Table of effective hole mass, effective electron mass and band gap for crystals that contain magnesium

Listed below are the calculated effective hole mass, effective electron mass and band gap of 8 crystals that contain magnesium. All values come from PBEsol calculations carried out in FLEUR MaX-R8.1. All calculations use crystal structures that had previously been relaxed with r2SCAN.

| crystal | structure | hole mass (mₑ) | electron mass (mₑ) | band gap (eV) |
|---|---|---|---|---|
| Ca2MgO3 | P-3m1 | 0.88 | 0.67 | 3.93 |
| CaMgS2 | P4/mmm | 0.44 | 0.33 | 2.10 |
| MgSe | rock salt | 0.34 | 0.28 | 1.76 |
| SrMgTe2 | R-3m | 0.29 | 0.33 | 1.70 |
| SrMgS2 | P4/mmm | 0.43 | 0.19 | 1.52 |
| MgCdSeS | Pmm2 | 0.39 | 0.16 | 1.52 |
| CaMgSe2 | P4/mmm | 0.31 | 0.28 | 1.28 |
| SrMgSe2 | P4/mmm | 0.28 | 0.11 | 0.84 |

- The effective electron mass is largest for Ca2MgO3, at 0.67 mₑ, and smallest for SrMgSe2, at 0.11 mₑ.
- Crystals with a larger effective electron mass tend to have a larger band gap as well.
- An exception is found in CaMgSe2 and SrMgS2: although the effective electron mass of CaMgSe2 is larger (0.28 mₑ against 0.19 mₑ), its band gap is smaller than that of SrMgS2 (1.28 eV against 1.52 eV).
- Separating the 3 crystals that contain calcium from the rest gives a mean effective electron mass of 0.43 mₑ for the former and 0.21 mₑ for the latter.